**Computed distance to the site's neighbours and density of states near the Fermi level of point defects in crystals that contain ruthenium**

This table gives computed distance to the site's neighbours and density of states near the Fermi level for 17 point defects in crystals that contain ruthenium. The calculations used PBEsol as implemented in the unnamed plane-wave code.

| crystal | crystal structure | defect | mean distance to neighbours (Å) | DOS within 0.4 eV of the Fermi level (states/eV per atom) |
|---|---|---|---|---|
| BaRu2O6 | P-31m | Co-doped, cell of 27 atoms | 1.86 | 0.490 |
| Sr2RuSnO6 | I4/m | V-doped, cell of 40 atoms | 1.91 | 0.364 |
| FeRuBi2O6 | R3 | Ni-doped, cell of 40 atoms | 2.05 | 0.612 |
| RuB2 | Pmmn | Co-doped, cell of 48 atoms | 2.11 | 0.268 |
| Ru2B3 | P6_3/mmc | 16.7% Ga | 2.21 | 0.308 |
| CoRu | P3m1 | 6.25% Ni | 2.58 | 1.181 |
| RuSi | CsCl type | Ag-doped, cell of 32 atoms | 2.60 | 0.277 |
| NbAlRu2 | Heusler | Si-doped, cell of 32 atoms | 2.62 | 0.248 |
| NbRu3 | Cu3Au type | 16.7% Co | 2.70 | 1.103 |
| AlRu | CsCl type | 3.7% As | 2.70 | 0.706 |
| Ru | hcp | Au-doped, cell of 36 atoms | 2.71 | 0.782 |
| Ta4Ru3W | I4/mmm | Nb-doped, cell of 32 atoms | 2.75 | 0.865 |
| ZrRu | CsCl type | Cu-doped, cell of 32 atoms | 2.80 | 0.401 |
| Al12CuRu | Amm2 | Ga-doped, cell of 56 atoms | 2.84 | 0.418 |
| Ti4AlRu5 | P4/mmm | 12.5% Hf | 2.85 | 0.313 |
| HfRu | Cmmm | Au-doped, −2% biaxial strain in the (110) plane, cell of 32 atoms | 2.98 | 0.391 |
| YRu2Si2 | I4/mmm | Hf-doped, cell of 25 atoms | 3.17 | 0.469 |

Hf-doped YRu2Si2 has the largest distance to the site's neighbours in the table, at 3.17 Å. Co-doped BaRu2O6 has the smallest, at 1.86 Å. Knowing the distance to the site's neighbours of a crystal here does not indicate its density of states near the Fermi level in any clear way.